Films that contain silicon, with computed density of states near the Fermi level and work function

The table below lists the density of states near the Fermi level and work function of 16 films that contain silicon, as calculated with RPBE in SIESTA. All structures used here had been relaxed beforehand, with PBE.

```
crystal          crystal structure                     film  DOS within 0.2 eV of the Fermi level (states/eV per atom)  work function (eV)
CoNiSiGe(010)               P2_1/m                    4.9 Å                                                       0.62               4.322
NiSi(001)                     Pnma                   11.3 Å                                                       0.40               4.192
CaMnSi(100)                 P4/nmm                    7.9 Å                                                       0.58               2.600
Pt2SiGe(100)                     –   8 Å, Ge at the surface                                                       0.28               4.728
SiSn(100)                    I-4m2                   16.1 Å                                                       0.41               3.925
HfSi(100)                     Pnma                    6.9 Å                                                       0.44               2.291
HfTi2TaSi4(010)                  –  10 Å, Ta at the surface                                                       0.65               3.941
Ni2SiGe(010)                P2_1/m                    3.4 Å                                                       0.65               4.362
PtSi(100)                     Pnma                   11.3 Å                                                       0.29               4.782
ZrTiSi2(010)                Pmc2_1                   10.4 Å                                                       0.73               3.335
NbReSi(10-10)                P-62m                    5.9 Å                                                       1.00               4.024
Ni2RuSi6(110)                 Immm                    6.3 Å                                                       0.34               4.843
WMoSi4(100)                   C2/m                    4.1 Å                                                       0.76               4.486
HfTi2NbSi4(010)                  –  10 Å, Nb at the surface                                                       0.64               3.761
LaMnSi2(001)                  Cmcm                    8.1 Å                                                       0.64               3.175
ZrHfTi2Si4(010)                  –  10 Å, Zr at the surface                                                       0.61               3.313
```

If the crystals are sorted by work function, the values of density of states near the Fermi level show no recognisable trend. The work function ranges from 2.291 eV for HfSi(100) to 4.843 eV for Ni2RuSi6(110).